# Films with (010) faces and their surface energy and mean nearest-neighbour distance

The table lists the surface energy and mean nearest-neighbour distance of 10 films with (010) faces, calculated with MACE-MPA-0 in MACE.

| crystal | crystal structure | film | surface energy (J/m²) | mean nearest-neighbour distance (Å) |
|---|---|---|---|---|
| Hg(010) | bcc | 14.1 Å | 0.1 | 3.38 |
| TlAgTe(010) | Pnma | 9.9 Å | 0.2 | 2.91 |
| In3Sb2As(010) | Imm2 | 20.7 Å | 0.4 | 2.74 |
| Al5InAs3P3(010) | Cm | 12.0 Å | 0.6 | 2.40 |
| Al2Ga3AsP4(010) | Cm | 3.9 Å | 0.7 | 2.33 |
| ZrHfO4(010) | P2_1/c | 9.8 Å | 1.1 | 2.02 |
| NiPdGe2(010) | Pmn2_1 | 11.2 Å | 1.2 | 2.44 |
| HfO2(010) | Pca2_1 | 5.1 Å | 1.4 | 2.02 |
| NiPdSi2(010) | P2_1/m | 10.2 Å | 1.6 | 2.32 |
| ZrHfCo4Si4(010) | C2/m | 3.7 Å | 2.3 | 2.32 |

Mean nearest-neighbour distance and surface energy are negatively correlated in this set: crystals whose mean nearest-neighbour distance is larger mostly have a lower surface energy. The trend does not hold for NiPdGe2(010) and Al2Ga3AsP4(010). Although the mean nearest-neighbour distance of NiPdGe2(010), 2.44 Å, is larger than that of Al2Ga3AsP4(010), 2.33 Å, the surface energy of NiPdGe2(010) (1.2 J/m²) is higher than that of Al2Ga3AsP4(010) (0.7 J/m²).